### Computed values of change in volume per atom and distance to the site's neighbours for point defects in crystals that contain aluminium

The following table contains calculated change in volume per atom and distance to the site's neighbours for 10 point defects in crystals that contain aluminium. The calculations used MS2 as implemented in VASP 6.6.1.

```
crystal     crystal structure    defect  change in volume (%)  mean distance to neighbours (Å)
ZrAlNi                  P-62m  16.7% Ga                -0.452                           2.8153
Ti2Al3Ru                I-4m2  16.7% Ge                -0.316                           2.8753
ZrHf3Al2N2               P3m1  12.5% Ga                -0.239                           3.0464
Al4Ni3Cu                 R-3m    25% Ga                 0.132                           2.6539
BaAl9Fe2               P6/mmm    25% Cu                 0.692                           2.5213
Ti2AlC               P6_3/mmc    25% Sn                 1.721                           3.0035
YAl3N4                     Cm   12.5% C                 1.741                           2.0011
ScAlN2                     Cm  16.7% Sr                 4.360                           2.4300
AlGaPN                   P3m1    25% Pb                 7.700                           2.4444
AlGa3In2N6               P3m1  16.7% Ge                12.700                           2.4693
```

Crystals with a larger distance to the site's neighbours generally have a smaller change in volume per atom. AlGa3In2N6 with 16.7% Ge and YAl3N4 with 12.5% C are one exception. AlGa3In2N6 with 16.7% Ge has the larger distance to the site's neighbours of the two, 2.4693 Å compared with 2.0011 Å, while its change in volume per atom, 12.700 %, is larger than that of YAl3N4 with 12.5% C, 1.741 %. Among the crystals, the 5 that contain nitrogen average 2.4782 Å in distance to the site's neighbours, against 2.7739 Å for the remainder. The largest and smallest values of the distance to the site's neighbours are those of ZrHf3Al2N2 with 12.5% Ga (3.0464 Å) and YAl3N4 with 12.5% C (2.0011 Å).